## Point defects in crystals that contain ruthenium: density of states near the Fermi level and change in volume per atom

For 9 point defects in crystals that contain ruthenium, density of states near the Fermi level and change in volume per atom were calculated with PBEsol using VASP. The results are given below.

| crystal | crystal structure | defect | DOS within 0.4 eV of the Fermi level (states/eV per atom) | change in volume (%) |
|---|---|---|---|---|
| Al4CoNiRu2 | Cmmm | 12.5% Ir | 0.458 | 0.09 |
| KRu2BiO6 | Imm2 | 16.7% N | 0.390 | 0.38 |
| Ir3RuO8 | Cmmm | 12.5% F | 0.470 | 2.20 |
| RuTe2 | Pa-3 | 25% In | 0.416 | 9.17 |
| Al5Ni2Ru3 | P2/m | 11.1% Mn | 0.343 | -0.20 |
| RuO2 | P4_2/mnm | Al-doped, cell of 24 atoms | 0.653 | -1.50 |
| TaNbRu6 | P4/mmm | Ag-doped, cell of 32 atoms | 1.054 | 0.48 |
| Rh3Ru7 | P-6m2 | 11.1% Pt | 0.983 | 0.35 |
| TaRu | R-3m | Ti-doped, cell of 32 atoms | 1.078 | -0.27 |

The largest change in volume per atom in the table belongs to RuTe2 with 25% In (9.17 %), the smallest to Al-doped RuO2 (-1.50 %). Sorting the entries by density of states near the Fermi level does not produce any clear trend in change in volume per atom.